Computed mean nearest-neighbour distance and formation energy of selected crystals of space group Cm

The following 12 crystals of space group Cm were calculated with SevenNet-0, using SevenNet. For each crystal the table shows the mean nearest-neighbour distance and formation energy.

```
crystal       mean nearest-neighbour distance (Å)  formation energy (eV/atom)
LaScTa2O8                                    2.00                      -3.198
YScTa2O8                                     1.99                      -3.179
YAl2InO6                                     1.96                      -2.671
Ti4Pb2ClO9F                                  2.02                      -2.612
Mg3Zn3Cd2O8                                  2.02                      -1.779
Mg2CuGeO4                                    1.99                      -1.712
ZnGa2Cd2GeO8                                 1.98                      -1.495
YSc4AlInN7                                   2.19                      -1.451
MgZnSe2                                      2.52                      -0.975
AlGa2InAs4                                   2.51                      -0.346
Sn4Te3SeS4                                   2.70                      -0.271
NiCu3Pt2                                     2.54                      -0.104
```

Crystals with a larger mean nearest-neighbour distance mostly have a higher formation energy as well, though this is a tendency and not a strict rule. LaScTa2O8 and ZnGa2Cd2GeO8 go against this trend. LaScTa2O8 has the larger mean nearest-neighbour distance of the two (2.00 Å against 1.98 Å), yet its formation energy (-3.198 eV/atom) is lower than that of ZnGa2Cd2GeO8 (-1.495 eV/atom).

Likewise, Ti4Pb2ClO9F has a larger mean nearest-neighbour distance than Mg2CuGeO4 (2.02 Å and 1.99 Å), but its formation energy is lower than that of Mg2CuGeO4: -2.612 eV/atom for Ti4Pb2ClO9F compared with -1.712 eV/atom for Mg2CuGeO4. Compare YScTa2O8 and ZnGa2Cd2GeO8. Their mean nearest-neighbour distances are almost equal, 1.99 Å and 1.98 Å, while the formation energy is -3.179 eV/atom for YScTa2O8 and -1.495 eV/atom for ZnGa2Cd2GeO8.